## Substitution energy, gap between filled and empty levels and change in volume per atom: results for point defects in crystals that contain silicon

This table holds substitution energy, gap between filled and empty levels and change in volume per atom for 18 point defects in crystals that contain silicon. The calculations used r2SCAN as implemented in the unnamed plane-wave code.

| crystal | crystal structure | defect | substitution energy (eV) | gap between filled and empty levels (eV) | change in volume (%) |
|---|---|---|---|---|---|
| CoSi | P2_13 | Sb-doped, cell of 32 atoms | 6.889 | 0.00 | 5.0 |
| ZnCu2SiTe4 | I-42m | Fe-doped, cell of 32 atoms | 0.372 | 0.00 | 0.0 |
| CdSiN2 | Pna2_1 | C-doped, cell of 32 atoms | 3.422 | 0.54 | 1.0 |
| Si2GeO6 | C2 | Ag-doped, cell of 36 atoms | 9.121 | 0.75 | 1.5 |
| Si9Ge5 | R3m | As-doped, cell of 42 atoms | 0.696 | 0.00 | 0.0 |
| ZrSiO4 | I4_1/amd | As-doped, cell of 48 atoms | 9.364 | 1.34 | 3.5 |
| Si7SnC8 | F-43m | Sb-doped, cell of 32 atoms | 3.998 | 0.00 | 2.5 |
| Si2Ge2SnC | P3m1 | As-doped, −2% biaxial strain in the (0001) plane, cell of 24 atoms | 0.384 | 0.00 | 0.4 |
| SiGe6 | R-3m | Bi-doped, cell of 42 atoms | 1.628 | 0.00 | 2.4 |
| WSi2 | P6_222 | Tl-doped, cell of 27 atoms | 3.642 | 0.00 | 3.3 |
| BeSiN2 | Pna2_1 | Ge-doped, cell of 32 atoms | 2.645 | 5.75 | 1.3 |
| Si | Ia-3 | As-doped, cell of 64 atoms | 0.355 | 0.00 | 0.2 |
| HfSiC2 | Cm | Sc-doped, −1.5% biaxial strain in the (11-20) plane, cell of 32 atoms | 1.151 | 0.00 | -0.2 |
| TiFe4Si3 | P4/mmm | Sb-doped, cell of 32 atoms | 3.731 | 0.00 | 2.8 |
| WMo2Si6 | C222 | Ga-doped, cell of 36 atoms | 0.104 | 0.00 | 0.5 |
| MgSiO3 | Pnma | As-doped, cell of 40 atoms | 11.312 | 1.29 | 6.4 |
| SiSn6O8 | F-43m | Fe-doped, cell of 60 atoms | 4.615 | 0.00 | 0.1 |
| MgCdSi2As4 | I-4 | Sn-doped, cell of 40 atoms | 1.916 | 0.00 | 1.4 |

The highest substitution energy is found for As-doped MgSiO3 (11.312 eV), the lowest substitution energy for Ga-doped WMo2Si6 (0.104 eV). The change in volume per atom and the substitution energy mostly go together: a larger change in volume per atom usually means a higher substitution energy. Bi-doped SiGe6 and Fe-doped SiSn6O8 break the trend. With 2.4 %, the change in volume per atom of Bi-doped SiGe6 is larger than the 0.1 % of Fe-doped SiSn6O8. The substitution energy of Bi-doped SiGe6 is lower, though: 1.628 eV against 4.615 eV. A further case is Ga-doped WMo2Si6 against Sc-doped HfSiC2. With 0.5 %, Ga-doped WMo2Si6's change in volume per atom is larger than the -0.2 % of Sc-doped HfSiC2. Even so, Ga-doped WMo2Si6's substitution energy of 0.104 eV is lower than the 1.151 eV of Sc-doped HfSiC2. For the 4 crystals that contain oxygen, the substitution energy averages 8.603 eV. The remaining crystals average 2.209 eV.

All defects are neutral, and their energies refer to exchange of atoms with the pure elements.